**Table of elastic constant C33, elastic constant C13, minimum optical phonon frequency and maximum zone-centre phonon frequency without LO shift for crystals of three elements**

The data cover 10 crystals of three elements. Their elastic constant C33, elastic constant C13, minimum optical phonon frequency and maximum zone-centre phonon frequency without LO shift were computed in UPET 0.3.1 at the PET-OMat-S level.

```
crystal    structure  C33 (GPa)  C13 (GPa)  min. optical phonon at Γ (cm⁻¹)  max. phonon at Γ, no LO shift (cm⁻¹)
HfTiC2        P6_3mc        191      100.5                               92                                695.44
TiNbN2         P-6m2        695      121.0                              222                                614.16
Ti3CrN4        P-6m2        615      186.7                              143                                592.26
Sc2ZrN3        P-3m1        410      104.2                              157                                557.31
Al3CoAu         P3m1        232       75.9                              118                                351.78
Fe3SiSn          R3m        192       51.5                               89                                315.47
Al2Ni3Cu3       R-3m        296       84.8                               98                                314.33
ZnPbS2         P-4m2         75       43.8                               57                                266.63
YScSi         I4/mmm        151       39.6                              112                                265.35
Sc5As4Se        I4/m        193       29.6                              105                                238.79
```

A higher minimum optical phonon frequency tends to go with a higher elastic constant C33. The rule does not hold for every pair. Against the trend, the elastic constant C33 of YScSi is lower than that of Fe3SiSn, at 151 GPa against 192 GPa. This holds although the minimum optical phonon frequency of YScSi is higher, at 112 cm⁻¹ against 89 cm⁻¹. Among these crystals, the minimum optical phonon frequency is highest for TiNbN2 (222 cm⁻¹). It is lowest for ZnPbS2 (57 cm⁻¹).